**The density and volume per atom of crystals that contain zinc**

The table below holds 15 crystals that contain zinc. Its columns give the density and volume per atom. The values come from calculations with PBE in VASP. The mean atomic mass is not a calculated result. It follows directly from the formula.

| crystal | structure | density (g/cm³) | volume per atom (Å³) | mean atomic mass (u) |
|---|---|---|---|---|
| ZnSb3 | Fm-3m | 7.09 | 25.2 | 108 |
| Sr3NbZn | Pm-3m | 3.50 | 39.9 | 84 |
| Zn2CdSe3 | I4/mmm | 5.14 | 25.9 | 80 |
| ZnBe2Te3 | I-4m2 | 5.18 | 24.9 | 78 |
| YZn | rock salt | 4.92 | 26.0 | 77 |
| ZnTlO2 | P4/mmm | 8.75 | 14.3 | 75 |
| ZnSe | rock salt | 6.18 | 19.4 | 72 |
| Zn3Se2 | P-3m1 | 4.29 | 27.4 | 71 |
| ZnInP | P1 | 5.09 | 23.0 | 70 |
| Mg5ZnBe4Te8Se2 | P1 | 4.25 | 27.4 | 70 |
| Ca4Zn3 | P6/mmm | 2.78 | 30.4 | 51 |
| Sc4Zn | Im-3m | 3.18 | 25.6 | 49 |
| Zn3CuS4 | F-43m | 2.45 | 32.8 | 48 |
| ZnCl3 | P6_3/mmc | 2.64 | 27.0 | 43 |
| Zn3H2 | R-3m | 4.95 | 13.3 | 40 |

The range of the volume per atom runs from 13.3 Å³ for Zn3H2 to 39.9 Å³ for Sr3NbZn. The volume per atom and the density tend to move in opposite directions. A larger volume per atom mostly comes with a lower density. ZnSb3 and Zn3H2 do not fit the tendency. ZnSb3 has a larger volume per atom (25.2 Å³, against 13.3 Å³ for Zn3H2). Its density is higher all the same (7.09 g/cm³, against 4.95 g/cm³). ZnSb3 has the larger volume per atom. Yet ZnSb3 is the denser of the two. The reason is atomic mass. Its mean atomic mass is 108 u, against 40 u for Zn3H2. Density is mean atomic mass over volume per atom, so the heavier atoms decide. We see the same break with Sr3NbZn and ZnCl3. For Sr3NbZn, the volume per atom is 39.9 Å³. For ZnCl3, it is 27.0 Å³. So Sr3NbZn has the larger volume per atom of the two. Still, its density is higher: 3.50 g/cm³ for Sr3NbZn and 2.64 g/cm³ for ZnCl3. Density is mean atomic mass divided by volume per atom. Sr3NbZn has the larger volume per atom. But its mean atomic mass is 84 u, compared with 43 u for ZnCl3. That heavier mass makes Sr3NbZn the denser crystal. Compare ZnSb3 with Sc4Zn. The volume per atom is almost equal, 25.2 Å³ against 25.6 Å³. The density, however, is 7.09 g/cm³ against 3.18 g/cm³.